For each of 11 crystals of space group C2/m, the table shows the volume per atom and density of states near the Fermi level. These figures were computed with PBE+D3(BJ), using GPAW 26.7.0.

| crystal | volume per atom (Å³) | DOS within 0.2 eV of the Fermi level (states/eV per atom) |
|---|---|---|
| Sc2Bi2As3I3 | 29.01 | 0.169 |
| YCBr | 21.03 | 0.275 |
| YCI | 23.83 | 0.285 |
| TaSnSe2S2 | 22.87 | 0.344 |
| NbSnS4 | 20.96 | 0.413 |
| HfNbSe4 | 22.23 | 0.418 |
| TiTaSe2S2 | 19.66 | 0.423 |
| Ti2NbSe6 | 20.55 | 0.450 |
| TaWSe2S2 | 19.19 | 0.493 |
| NbPtS4 | 18.79 | 0.610 |
| MnCo2O6 | 10.35 | 0.741 |

In most pairs of crystals, the one with the larger volume per atom has the lower density of states near the Fermi level. Not every crystal fits. TaSnSe2S2 has the larger volume per atom (22.87 Å³, against 21.03 Å³ for YCBr) but the higher density of states near the Fermi level (0.344 states/eV per atom, against 0.275 states/eV per atom). The volume per atom is largest for Sc2Bi2As3I3, at 29.01 Å³, and smallest for MnCo2O6, at 10.35 Å³.